The table below lists the density and mean nearest-neighbour distance of 10 crystals that contain boron, all calculated with LDA in ABINIT.

| crystal | structure | density (g/cm³) | mean nearest-neighbour distance (Å) |
|---|---|---|---|
| BN | Fmm2 | 2.35 | 1.437 |
| BP | Fmm2 | 2.18 | 1.833 |
| VB2 | P6/mmm | 5.36 | 1.893 |
| BAs | Fmm2 | 3.94 | 1.925 |
| AlB2 | P6/mmm | 3.26 | 1.930 |
| Nb2VB6 | R-3m | 6.52 | 1.942 |
| ZrAl2B6 | R-3m | 4.31 | 1.967 |
| ZrB2 | P6/mmm | 6.31 | 2.044 |
| BSb | Fmm2 | 5.01 | 2.115 |
| Cr2B | I4/mcm | 7.12 | 2.139 |

The density and the mean nearest-neighbour distance mostly rose together: crystals with a higher density generally showed a larger mean nearest-neighbour distance. The tendency did not hold for Nb2VB6 and BSb. Although the density of Nb2VB6 was higher (6.52 g/cm³, compared with 5.01 g/cm³), its mean nearest-neighbour distance came out smaller (1.942 Å, compared with 2.115 Å). The density ranged from 2.18 g/cm³ for BP to 7.12 g/cm³ for Cr2B, so these two crystals had the lowest and the highest density in the set.